Minimum optical phonon frequency and Young's modulus of crystals of space group Cm

For 10 crystals of space group Cm, we calculated the minimum optical phonon frequency and Young's modulus. The calculations used PET-OMAD-S and were carried out in UPET 0.3.1.

| crystal | min. optical phonon at Γ (cm⁻¹) | Young's modulus (GPa) |
|---|---|---|
| Pt2SnPb7 | 37.81 | 42 |
| In6SbP5 | 39.90 | 71 |
| Ga7As3P4 | 61.90 | 105 |
| Al2In3SbN4 | 65.88 | 127 |
| InB5P6 | 79.46 | 234 |
| Ga4B3P7 | 83.09 | 175 |
| Al2PN | 106.07 | 152 |
| YSc3InN5 | 114.52 | 295 |
| TaWSi2Ge2 | 131.76 | 314 |
| Al2GaPN2 | 164.19 | 198 |

Al2GaPN2 has the highest minimum optical phonon frequency in the table. The lowest belongs to Pt2SnPb7. The minimum optical phonon frequency and the Young's modulus mostly move together. A higher minimum optical phonon frequency usually comes with a higher Young's modulus.

Compare Al2PN with InB5P6. The minimum optical phonon frequency is 106.07 cm⁻¹ for Al2PN and 79.46 cm⁻¹ for InB5P6. The Young's modulus is 152 GPa for Al2PN and 234 GPa for InB5P6. So Al2PN has the higher minimum optical phonon frequency but the lower Young's modulus. Among the crystals, 4 contain nitrogen. Their mean minimum optical phonon frequency is 112.66 cm⁻¹, compared with 72.32 cm⁻¹ for the others.

These results say nothing about whether each crystal can be made. Some of them are purely theoretical.